The table lists the formation energy and mean nearest-neighbour distance of 18 crystals that contain phosphorus. All values were calculated with optB88-vdW in SIESTA.

| crystal | structure | formation energy (eV/atom) | mean nearest-neighbour distance (Å) |
|---|---|---|---|
| Al7Sb3P4 | R3m | −0.4635 | 2.4765 |
| BeSiP2 | P-6m2 | 0.4200 | 2.2035 |
| Mn2PBr | P3m1 | −0.2566 | 2.3769 |
| AsP3 | Cm | 0.0422 | 2.3154 |
| Sn2Pb4P2O13 | Imm2 | −1.5907 | 1.9551 |
| AlGaIn4P6 | P3m1 | −0.3053 | 2.4966 |
| AlGaInP3 | P3m1 | −0.4248 | 2.4330 |
| GaInAsP | Pmn2_1 | −0.2919 | 2.4750 |
| GaBP2 | P-4m2 | −0.2218 | 2.1409 |
| Y2PN | P4/mmm | −1.6673 | 2.6638 |
| In4SbP3 | P3m1 | −0.1453 | 2.6339 |
| In2SbP | P3m1 | −0.0992 | 2.6782 |
| Al4As3P | Amm2 | −0.6488 | 2.4515 |
| Ga3SbAsP3 | Cm | −0.1145 | 2.4534 |
| AlGa2P3 | P6_3mc | −0.5170 | 2.3988 |
| GaInAsP | I-4m2 | −0.2723 | 2.5128 |
| GaAlP2 | P-4m2 | −0.5887 | 2.3943 |
| GePbP2 | I-42d | 0.1091 | 2.5324 |

The formation energy spans from −1.6673 eV/atom for Y2PN to 0.4200 eV/atom for BeSiP2. The mean nearest-neighbour distance gives no useful guide to the formation energy for these crystals. The mean nearest-neighbour distance hardly separates Y2PN (2.6638 Å) from In2SbP (2.6782 Å). The formation energy does, at −1.6673 eV/atom and −0.0992 eV/atom. These results say nothing about whether each crystal can be made. Some of the crystals are only known on paper.